### Table: elastic constant C11 and longitudinal speed of sound of crystals of space group P6_3mc

We ran PET-OMat-S calculations in UPET for 11 crystals of space group P6_3mc. The table gives the resulting elastic constant C11 and longitudinal speed of sound for each of them.

\begin{tabular}{lrr}
\hline
crystal & C11 (GPa) & longitudinal speed of sound (km/s) \\
\hline
ScAlAu & 206 & 4.360 \\
TiGeC2 & 284 & 7.306 \\
Ga4SbN3 & 102 & 4.626 \\
VSiC2 & 337 & 8.897 \\
Ga2InAs3 & 98 & 4.323 \\
Ga2InP3 & 120 & 5.324 \\
HfCrAlC & 268 & 5.913 \\
Ga2InSb3 & 72 & 3.635 \\
ZrTaAlC & 275 & 5.875 \\
TaAlMoC & 294 & 5.781 \\
CrAlMoC & 303 & 7.074 \\
\hline
\end{tabular}

Looking at the elastic constant C11 column, the values range from 72 GPa for Ga2InSb3 up to 337 GPa for VSiC2. Crystals with a higher longitudinal speed of sound mostly have a higher elastic constant C11 as well.

An exception: HfCrAlC has a longitudinal speed of sound of 5.913 km/s and TaAlMoC one of 5.781 km/s, so the longitudinal speed of sound of HfCrAlC is higher. Even so, the elastic constant C11 of HfCrAlC (268 GPa) is lower than that of TaAlMoC (294 GPa). Each step down the group in Ga2InP3 120 GPa, Ga2InAs3 98 GPa, Ga2InSb3 72 GPa gives a smaller value of the elastic constant C11. Although ScAlAu and Ga2InAs3 are close in longitudinal speed of sound, at 4.360 km/s and 4.323 km/s, their elastic constant C11 is quite different (206 GPa and 98 GPa).